## Mean nearest-neighbour distance, minimum direct gap and effective electron mass calculated for crystals of three elements

This table records the calculated mean nearest-neighbour distance, minimum direct gap and effective electron mass for 8 crystals of three elements. All calculations were done with r2SCAN in VASP 6.6.1.

| crystal | structure | mean nearest-neighbour distance (Å) | minimum direct gap (eV) | electron mass (mₑ) |
|---|---|---|---|---|
| CsClO3 | R3m | 1.8378 | 5.9 | 1.4 |
| Li2GeSe3 | Imm2 | 2.3965 | 1.0 | 0.4 |
| Mg2SnF6 | P-62m | 2.0455 | 4.6 | 0.6 |
| WPb3O6 | Fm-3m | 2.1913 | 0.8 | 0.4 |
| ZnPt3O6 | Cmmm | 2.0165 | 0.5 | 1.6 |
| Ta2Zn4O9 | P-3c1 | 1.9532 | 3.6 | 0.5 |
| MgPbS2 | P3m1 | 2.5443 | 1.9 | 0.5 |
| ZrGeO4 | P-42_1m | 1.9324 | 3.2 | 0.8 |

A larger mean nearest-neighbour distance tended to go with a smaller effective electron mass in this set. Comparing ZnPt3O6 with ZrGeO4 went against the tendency: the mean nearest-neighbour distance of ZnPt3O6 was larger (2.0165 Å against 1.9324 Å), yet its effective electron mass was larger (1.6 mₑ against 0.8 mₑ). The mean nearest-neighbour distance ranged from 1.8378 Å for CsClO3 to 2.5443 Å for MgPbS2, so these two crystals had the smallest and the largest mean nearest-neighbour distance in the set.